For each of 8 films with (100) faces, the table gives the density of states near the Fermi level and work function as calculated with LDA in VASP. Structures come from an earlier relaxation with PBE.

```
crystal        crystal structure                    film  DOS within 0.2 eV of the Fermi level (states/eV per atom)  work function (eV)
CaBe2Ge2(100)             P4/nmm                   6.0 Å                                                        0.4                 4.4
W4BO(100)                  I-4m2                   6.5 Å                                                        0.5                 4.8
TaPd3(100)                I4/mmm                   7.9 Å                                                        0.8                 5.1
WSiGe(100)                     –  8 Å, Ge at the surface                                                        0.6                 5.1
TaNbSe8(100)                P422                  12.0 Å                                                        0.4                 5.5
CoNi2Si6(100)             I4/mmm                   5.7 Å                                                        0.5                 5.2
TiSi(100)                   Cmmm                   9.1 Å                                                        0.9                 4.1
AlSb(100)                  I-4m2                  10.9 Å                                                        0.4                 4.4
```

The largest work function belongs to TaNbSe8(100) and the smallest work function to TiSi(100). The data show no evident relation between the density of states near the Fermi level and the work function.